For 10 crystals that contain barium, the mean nearest-neighbour distance and density were calculated with PET-OMAD-S. The calculations were performed with UPET, and the results are collected in the table. The mean atomic mass is given for reference and is derived from the chemical formula alone.

```
crystal      structure  mean nearest-neighbour distance (Å)  mean atomic mass (u)  density (g/cm³)
Ba5NaCaLiN2       Amm2                                 2.85                 78.47             3.43
Ba2Mg4SbAs3         Cm                                 2.83                 71.84             4.30
Ba2ZrHfS6       P2_1/c                                 2.63                 73.67             5.07
BaZrN2          P4/nmm                                 2.22                 64.14             5.97
Ba3BiN           Pm-3m                                 2.97                127.00             6.40
Ba3Ta2O8          R-3m                                 2.03                 69.38             6.70
BaZr3Pb2O9        Amm2                                 2.14                 64.63             7.39
BaCaPd4As4      I4/mmm                                 2.70                 90.28             7.59
Ba2Tl2CuO6      I4/mmm                                 2.12                 76.63             8.13
BaLu2Zr          P-6m2                                 3.26                144.62             8.18
```

In general, a larger mean nearest-neighbour distance is accompanied by a higher mean atomic mass. One deviation from the trend is found when Ba2Mg4SbAs3 is compared with Ba2Tl2CuO6: with a larger mean nearest-neighbour distance (2.83 Å against 2.12 Å), Ba2Mg4SbAs3 nevertheless has a mean atomic mass that is lower (71.84 u against 76.63 u). BaZrN2 and Ba3Ta2O8 constitute a further exception. The mean nearest-neighbour distance of BaZrN2 (2.22 Å) is larger than that of Ba3Ta2O8 (2.03 Å), but its mean atomic mass (64.14 u) is lower than that of Ba3Ta2O8 (69.38 u). Of the crystals listed, BaLu2Zr has the largest mean nearest-neighbour distance (3.26 Å) and Ba3Ta2O8 the smallest mean nearest-neighbour distance (2.03 Å).

The calculations do not establish that each of these crystals can be made, and several are known only as hypothetical structures.